I calculated the band gaps of 16 crystals that contain sodium with HSE06, using VASP, and collected the results in the table below. The structures used here had already been relaxed with PBEsol. Unlike the other columns, the mean atomic mass needs no calculation beyond the formula.

| crystal | structure | band gap (eV) | mean atomic mass (u) |
|---|---|---|---|
| K2NaScF6 | Fm-3m | 9.135 | 26 |
| NaBH4 | P4_2/nmc | 7.538 | 6 |
| Na2BH4ClO4 | P4/nmm | 6.692 | 13 |
| NaCl | rock salt | 6.559 | 29 |
| Na2MgC2O6 | R-3 | 6.504 | 17 |
| NaMnPO4 | Pnma | 4.475 | 25 |
| KNaMnF4 | I4mm | 3.504 | 28 |
| Na2TeH2O | Pm | 2.388 | 32 |
| NaCuO | P4/mmm | 2.107 | 34 |
| K3Na3Cu6As4 | Cm | 1.524 | 54 |
| Na3LiGe4 | Pnma | 1.512 | 46 |
| NaAgICl | P4/mmm | 1.381 | 73 |
| NaLi5Sb2 | P3m1 | 1.168 | 38 |
| Na3Sb | P6_3/mmc | 1.078 | 48 |
| Na6BiP | R-3m | 0.507 | 47 |
| NaAs | P4/mmm | 0.000 | 49 |

The band gap and the mean atomic mass tend to run against each other: where the band gap is larger, the mean atomic mass is mostly lower. Against this tendency, the mean atomic mass of K3Na3Cu6As4 (54 u) is higher than that of NaLi5Sb2 (38 u), although K3Na3Cu6As4 has a larger band gap (1.524 eV against 1.168 eV). NaAgICl and Na6BiP also go against the tendency. NaAgICl has the larger band gap (1.381 eV against 0.507 eV), yet its mean atomic mass of 73 u is higher than that of Na6BiP, which is 47 u. I find the largest band gap for K2NaScF6 (9.135 eV) and the smallest band gap for NaAs (0.000 eV).